For 7 sheets that contain sulfur I computed work function, mean nearest-neighbour distance and electron affinity at the PBE level in GPAW 26.7.0. The table gives the values.

```
crystal      work function (eV)  mean nearest-neighbour distance (Å)  electron affinity (eV)
Hf4Te3Se2S3                 4.9                                 2.65                     4.9
TiSnS4                      6.3                                 2.49                     6.3
NbMoS4                      6.0                                 2.44                     5.9
Ti2SeS3                     5.6                                 2.44                     5.8
Re2WS6                      4.1                                 2.41                     4.3
CrCoS2Br2                   5.8                                 2.36                     5.6
MnPS3                       5.2                                 2.17                     5.2
```

- In most cases I see a larger work function go along with a larger electron affinity.
- This does not hold for Ti2SeS3 and CrCoS2Br2. Although Ti2SeS3 has the larger electron affinity (5.8 eV against 5.6 eV), its work function of 5.6 eV is smaller than that of CrCoS2Br2, 5.8 eV.
- I find the largest electron affinity for TiSnS4 (6.3 eV) and the smallest for Re2WS6 (4.3 eV).